### Crystals of space group R3m: calculated density, formation energy and mean nearest-neighbour distance

This table gathers calculated values of density, formation energy and mean nearest-neighbour distance for 14 crystals of space group R3m. The calculations used SevenNet-0 and were run in SevenNet. Mean atomic masses are taken from the chemical formulas rather than from the calculations.

| crystal | density (g/cm³) | formation energy (eV/atom) | mean atomic mass (u) | mean nearest-neighbour distance (Å) |
|---|---|---|---|---|
| In5SbP2N2 | 5.59 | 0.1334 | 79 | 2.3685 |
| Y2AlGa2N5 | 6.00 | −0.8093 | 41 | 2.2301 |
| HgRuP2 | 7.11 | 0.0054 | 91 | 2.3010 |
| Si5C3 | 2.99 | 0.2223 | 22 | 1.8817 |
| In2Ag | 7.92 | −0.0244 | 113 | 2.9526 |
| Al3Ga2SbAs4 | 4.32 | −0.3824 | 64 | 2.4924 |
| YSc2Ga2N5 | 5.66 | −1.1105 | 39 | 2.2217 |
| Si2GeN4 | 4.85 | −0.6293 | 26 | 1.8630 |
| In2SbAs | 5.36 | −0.1592 | 107 | 2.7302 |
| MgZnTe2 | 4.49 | −0.6938 | 86 | 2.7199 |
| AlInBiSb | 5.57 | −0.0311 | 118 | 2.7687 |
| LiAlO2 | 3.01 | −2.6604 | 16 | 1.9087 |
| GeSn4Te4S | 5.87 | −0.2752 | 109 | 2.9611 |
| MgCdTeS | 4.14 | −0.8022 | 74 | 2.5733 |

The mean nearest-neighbour distance ranges from 1.8630 Å for Si2GeN4 to 2.9611 Å for GeSn4Te4S. Crystals with a higher mean atomic mass tend to have a larger mean nearest-neighbour distance as well. Compare HgRuP2 and MgCdTeS: the mean atomic mass is higher for HgRuP2 (91 u against 74 u), while the mean nearest-neighbour distance of HgRuP2 is smaller (2.3010 Å against 2.5733 Å).